Table of elastic constant C44 and formation energy for crystals that contain silicon

This table covers 12 crystals that contain silicon. For each, it gives the elastic constant C44 and formation energy. We calculated them with PET-OMat-S in UPET.

```
crystal                C44 (GPa)  formation energy (eV/atom)
VCoSi4 (R-3m)             114.83                     -0.2785
HfFe6Si6 (P6/mmm)         104.30                     -0.4800
PtIr3Si4 (P4mm)            90.82                     -0.5207
ThNi2Si2 (I4/mmm)          81.68                     -0.8524
Fe2Co4AgSi (R-3m)          75.14                     -0.0529
Si4Ge5Sn (I-4m2)           53.73                      0.0559
Ni2Ir3Si10 (I4/mmm)        46.81                     -0.4477
CoPtSi (half-Heusler)      44.92                     -0.5365
Sr4Al3GaSi4H4 (P3m1)       43.36                     -0.4310
Ni2PtRu2Si10 (R3m)         34.24                     -0.3583
HfTa2SiC2 (P3m1)           31.04                     -0.6145
Li18Ga5Si3 (P3m1)          15.55                     -0.2484
```

The formation energy and the elastic constant C44 show no clear relation in this table. The formation energy ranges from -0.8524 eV/atom for ThNi2Si2 to 0.0559 eV/atom for Si4Ge5Sn. Whether every crystal here can be made is not shown by these calculations. Some have only been described on paper.